# Minimum direct gaps computed for a set of crystals of space group P4/mmm

This table gives computed minimum direct gaps for 10 crystals of space group P4/mmm. The calculations used PBE+rVV10L as implemented in VASP 6.6.1. All structures had been relaxed with PBE before these calculations. The mean atomic mass column requires no calculation. The formula alone determines it.

```
crystal     mean atomic mass (u)  minimum direct gap (eV)
BaSrH4                      38.2                      0.9
Sr2NbAlO6                   39.1                      1.1
Ba2SrTi3O9                  43.3                      2.0
BaCaZr2O6                   45.6                      3.5
Ba2NbInO6                   57.8                      1.5
BaSrO2                      64.2                      2.2
TiSnPb2O6                   67.7                      1.8
Ba2SrHf3O9                  69.4                      3.8
K2IBr                       71.2                      3.3
CsTlIBr                    136.0                      2.7
```

Among these crystals, the minimum direct gap is largest for Ba2SrHf3O9 (3.8 eV). It is smallest for BaSrH4 (0.9 eV). We observe a positive trend between the mean atomic mass and the minimum direct gap. Exceptions may occur. Compare TiSnPb2O6 with BaCaZr2O6. The mean atomic mass is higher for TiSnPb2O6 (67.7 u against 45.6 u). The minimum direct gap is smaller for TiSnPb2O6 (1.8 eV against 3.5 eV).